We calculated the lattice parameter a and band gap of 6 crystals with the fluorite structure with PBE+D2, using Quantum ESPRESSO, and collected the results in the table below.

```
crystal  a (Å)  band gap (eV)
SrF2     5.790            7.0
SrCl2    7.047            5.2
SiO2     4.556            2.1
MnCl2    6.344            1.9
SrH2     5.809            0.9
MoSi2    5.783            0.0
```

Comparing the band gap with the lattice parameter a across the table shows no clear pattern. If we take only the 3 crystals that contain strontium, the mean band gap is 4.4 eV. For the rest it is 1.3 eV. For the band gap, the range runs from 0.0 eV for MoSi2 up to 7.0 eV for SrF2.